Calculations with PBE in PySCF 2.15.1 gave the density of states near the Fermi level and degree of spin polarisation near the Fermi level of 18 crystals of three elements, which the table reports. Before these calculations, all structures had been relaxed with PBEsol.

| crystal | DOS within 0.2 eV of the Fermi level (states/eV per atom) | degree of spin polarisation (%) |
|---|---|---|
| LuYFe4 (F-43m) | 0.976 | 2 |
| GdCo3B2 (P6/mmm) | 0.558 | 4 |
| GdAuSb2 (P4/nmm) | 0.315 | 8 |
| TaVCo4 (F-43m) | 1.628 | 10 |
| LaGdAu4 (F-43m) | 0.856 | 11 |
| NbMnSi (P-62m) | 0.700 | 29 |
| Fe2Pd3Pt3 (P4mm) | 0.900 | 35 |
| TaMnSi (P-62m) | 0.573 | 40 |
| LaLuFe4 (F-43m) | 0.874 | 63 |
| Fe4Si3Pb (R3) | 0.785 | 73 |
| NdAuPb (P6_3mc) | 1.999 | 75 |
| NdAlAu (P6_3/mmc) | 2.598 | 76 |
| Fe4Si3Sn (R3) | 0.773 | 78 |
| FeCoPd2 (Heusler) | 1.259 | 85 |
| TmInAg2 (Heusler) | 3.302 | 87 |
| Dy3AlN (Pm-3m) | 3.522 | 87 |
| TmInAu2 (Heusler) | 3.402 | 87 |
| DyAuGe (P6_3mc) | 1.780 | 95 |

The degree of spin polarisation near the Fermi level is highest for DyAuGe, at 95 %, and lowest for LuYFe4, at 2 %. In most cases, a higher degree of spin polarisation near the Fermi level goes with a higher density of states near the Fermi level. Compared with LuYFe4, TaMnSi has a higher degree of spin polarisation near the Fermi level (40 % against 2 %) but a density of states near the Fermi level that is lower (0.573 states/eV per atom against 0.976 states/eV per atom). This pair runs against the tendency. Averaged over the 3 crystals that contain gadolinium, the degree of spin polarisation near the Fermi level is 8 %. For the remaining crystals it is 61 %.